# Point defects in crystals that contain oxygen compared by maximum gap near the Fermi level, maximum atomic spin moment and maximum shift of a host atom

The table below lists the maximum gap near the Fermi level, maximum atomic spin moment and maximum shift of a host atom of 8 point defects in crystals that contain oxygen, all calculated with r2SCAN in VASP.

```
crystal    crystal structure                                      defect  max. gap near the Fermi level (eV)  max. spin moment of an atom (μB)  max. shift of a host atom (Å)
Al2SiO5                  P-1  Al vacancy (site 4 of 4), cell of 31 atoms                                5.54                               0.6                            0.2
TiO2                    Pbcn           Li interstitial, cell of 25 atoms                                2.94                               0.1                            0.2
Mg4SiSnO8              F-43m                Mg vacancy, cell of 27 atoms                                2.91                               0.5                            0.2
TiCd2SnO6                 R3  Cd vacancy (site 1 of 2), cell of 39 atoms                                2.62                               0.4                            0.2
MgZn2O3                P-3m1                Mg vacancy, cell of 23 atoms                                2.32                               0.2                            0.2
Mg2Zn3O5                  Cm  Zn vacancy (site 2 of 3), cell of 29 atoms                                2.18                               0.3                            0.2
MgCr2O4               spinel         Mg-on-Cr antisite, cell of 28 atoms                                1.97                               2.9                            0.1
Si2N2O                Cmc2_1                 N vacancy, cell of 29 atoms                                1.84                               0.2                            0.3
```

For the maximum gap near the Fermi level, the extremes are the Al vacancy in Al2SiO5 (5.54 eV) and the N vacancy in Si2N2O (1.84 eV), the former being the largest and the latter the smallest. We find no clear pattern linking the maximum gap near the Fermi level to the maximum shift of a host atom in this set.